### Record of mean nearest-neighbour distance and surface energy for films that contain sulfur

Calculated values of mean nearest-neighbour distance and surface energy for 15 films that contain sulfur are given below. All runs used PET-OMat-S+D3(BJ) in UPET 0.3.1.

```
crystal             crystal structure    film  mean nearest-neighbour distance (Å)  surface energy (J/m²)
MgZn4Se4S(11-20)                  R3m   4.0 Å                                 2.37                   0.47
Zn5Te3S2(11-20)                   R3m   4.1 Å                                 2.40                   0.36
CdS(001)                    rock salt  13.6 Å                                 2.68                   0.57
CaZrS3(010)                      Pnma   3.7 Å                                 2.46                   0.61
AgBiS2(11-20)                    R-3m   8.3 Å                                 2.42                   0.38
Mg3HgTe2S2(11-20)                P3m1   4.3 Å                                 2.49                   0.39
Be2CdHgS4(11-20)                 P3m1   3.7 Å                                 2.19                   0.30
ZnCd2Hg3Te3S3(010)                 Cm  13.0 Å                                 2.52                   0.32
Zn2SeS(11-20)                    P3m1   7.8 Å                                 2.32                   0.53
Zn3CdS4(11-20)                   P3m1   7.8 Å                                 2.31                   0.57
SnS2(001)                       Fd-3m  10.6 Å                                 2.53                   0.53
AgAuS(100)                       Cmcm   4.5 Å                                 2.36                   0.47
Cd3TeSeS(11-20)                  P3m1   8.7 Å                                 2.60                   0.38
HgS(110)                  zinc blende  10.4 Å                                 2.53                   0.37
BeCdSeS(11-20)                    R3m   3.9 Å                                 2.17                   0.45
```

No clear tendency linked the mean nearest-neighbour distance to the surface energy among these crystals. CdS(001) came out with the largest mean nearest-neighbour distance (2.68 Å), while BeCdSeS(11-20) had the smallest mean nearest-neighbour distance (2.17 Å).